# Calculated defect formation energy, maximum shift of a host atom and outward shift of the neighbours for indium vacancies in crystals that contain nitrogen

This entry collects defect formation energy, maximum shift of a host atom and outward shift of the neighbours of 15 indium vacancies in crystals that contain nitrogen. We calculated everything with PBEsol, using VASP.

\begin{tabular}{lrrrrr}
\hline
crystal & crystal structure & defect & defect formation energy (eV) & max. shift of a host atom (Å) & mean outward shift of neighbours (Å) \\
\hline
ScAl2In3N6 & P3m1 & In vacancy (site 3 of 3), cell of 35 atoms & 6.62 & 0.27 & 0.2 \\
AlIn2N3 & P3m1 & In vacancy (site 1 of 2), cell of 23 atoms & 6.53 & 0.21 & 0.1 \\
AlGa3In4N8 & P3m1 & In vacancy (site 2 of 4), cell of 47 atoms & 6.39 & 0.10 & 0.1 \\
GaInN2 & P3m1 & In vacancy (site 1 of 2), cell of 31 atoms & 6.37 & 0.10 & 0.1 \\
GaIn3N4 & P-43m & In vacancy, cell of 31 atoms & 6.21 & 0.18 & 0.2 \\
AlGaIn6N8 & P3m1 & In vacancy (site 2 of 2), cell of 31 atoms & 6.11 & 0.28 & 0.2 \\
InAlN2 & P3m1 & In vacancy, cell of 35 atoms & 6.10 & 0.23 & 0.0 \\
ScAl2InN4 & P3m1 & In vacancy, cell of 31 atoms & 6.05 & 0.19 & 0.1 \\
AlGaInN3 & Imm2 & In vacancy, cell of 29 atoms & 5.81 & 0.12 & 0.1 \\
YScInN3 & P3m1 & In vacancy, cell of 23 atoms & 5.20 & 0.13 & 0.1 \\
Sc5In2N7 & C2/m & In vacancy, cell of 27 atoms & 4.79 & 0.12 & 0.1 \\
Sc3In2N5 & C2/m & In vacancy, cell of 29 atoms & 4.70 & 0.15 & 0.1 \\
YIn3N4 & Pm-3m & In vacancy, cell of 31 atoms & 3.79 & 0.20 & 0.2 \\
In2PN & R3m & In vacancy (next to 1 N), cell of 27 atoms & 1.68 & 1.48 & 0.1 \\
AlIn2Sb2N & P3m1 & In vacancy (4-fold site), cell of 23 atoms & 0.42 & 0.56 & -0.5 \\
\hline
\end{tabular}

We see no clear connection between defect formation energy and maximum shift of a host atom for these crystals.

Defect energies are for neutral defects, with atoms exchanged with the pure elements.